# Substitution energy, maximum atomic spin moment and maximum gap near the Fermi level of silver-doped crystals

Calculated values of the substitution energy, maximum atomic spin moment and maximum gap near the Fermi level for 9 silver-doped crystals are summarized below. The calculations used PBEsol as implemented in VASP 6.6.1.

```
crystal  crystal structure                                                              defect  substitution energy (eV)  max. spin moment of an atom (μB)  max. gap near the Fermi level (eV)
MgZnO2                P3m1  Ag-doped, +3% biaxial strain in the (0001) plane, cell of 36 atoms                     3.728                              0.36                                 0.8
RbCdF3    cubic perovskite                                          Ag-doped, cell of 35 atoms                     3.356                              0.51                                 2.1
Mg3MoN4             Pmn2_1                                          Ag-doped, cell of 32 atoms                     4.617                              0.23                                 2.3
SrF2              fluorite                                          Ag-doped, cell of 24 atoms                     9.322                              0.56                                 4.6
Al2O3                 R-3c                                          Ag-doped, cell of 70 atoms                     9.443                              0.72                                 4.0
CaZnF4                Cmmm                                          Ag-doped, cell of 24 atoms                     8.664                              0.54                                 3.2
MgZn7O8               Amm2                                          Ag-doped, cell of 32 atoms                     3.877                              0.27                                 0.4
Be3CdO4                 Pm                                          Ag-doped, cell of 32 atoms                     2.083                              0.31                                 1.4
Mg4H7F                Amm2                                          Ag-doped, cell of 24 atoms                     3.468                              0.24                                 2.4
```

The values of the maximum gap near the Fermi level span a range between Ag-doped MgZn7O8, at 0.4 eV, and Ag-doped SrF2, at 4.6 eV. The substitution energy and the maximum gap near the Fermi level broadly rise together: a higher substitution energy usually goes with a larger maximum gap near the Fermi level. An example that departs from the trend is Ag-doped MgZn7O8. Its substitution energy of 3.877 eV lies above the 3.356 eV of Ag-doped RbCdF3, yet its maximum gap near the Fermi level is smaller: 0.4 eV against 2.1 eV. The 4 crystals that contain magnesium have a mean maximum gap near the Fermi level of 1.5 eV, the others one of 3.1 eV.